# Calculated maximum shift of a host atom, defect formation energy and outward shift of the neighbours of point defects in crystals that contain aluminium

The table below gives the maximum shift of a host atom, defect formation energy and outward shift of the neighbours of 8 point defects in crystals that contain aluminium. All values come from MACE-MPA-0 calculations carried out in MACE.

| crystal | crystal structure | defect | max. shift of a host atom (Å) | defect formation energy (eV) | mean outward shift of neighbours (Å) |
|---|---|---|---|---|---|
| Al5GaN6 | P3m1 | Ga vacancy, cell of 47 atoms | 0.33 | 6.27 | 0.2 |
| MgAl2 | P-3m1 | Mg vacancy, cell of 26 atoms | 0.07 | 0.71 | 0.0 |
| Ba2TaAlO6 | P4/mmm | Ta vacancy, cell of 39 atoms | 0.54 | 13.74 | 0.2 |
| Al4AsP3 | Amm2 | Al-on-As antisite, cell of 32 atoms | 0.09 | 2.75 | 0.1 |
| AlGaCu2O4 | C2/m | Cu vacancy, +2.4% biaxial strain in the (10-10) plane, cell of 31 atoms | 0.08 | 0.72 | 0.1 |
| Al4NiRhRu2 | Pmm2 | Al vacancy (next to 6 Al, 2 Rh and 6 Ru), cell of 31 atoms | 0.07 | 3.66 | 0.0 |
| InAlSb2 | P-4m2 | In-on-Al antisite, cell of 32 atoms | 0.14 | 0.10 | 0.1 |
| AlGaCu2S4 | I-4 | Al-on-Ga antisite, cell of 32 atoms | 0.04 | -0.92 | 0.0 |

Among these crystals, the Ta vacancy in Ba2TaAlO6 has the highest defect formation energy, 13.74 eV, and the Al-on-Ga antisite in AlGaCu2S4 the lowest, -0.92 eV. As a rule, though not without exception, the crystals with the higher defect formation energy also show the larger maximum shift of a host atom. One exception concerns the Al vacancy in Al4NiRhRu2 and the In-on-Al antisite in InAlSb2: the Al vacancy in Al4NiRhRu2 has the higher defect formation energy, 3.66 eV compared with 0.10 eV, but its maximum shift of a host atom, 0.07 Å, is smaller than the 0.14 Å of the In-on-Al antisite in InAlSb2. All defects here carry no charge. Their energies assume that atoms are exchanged with the pure elements.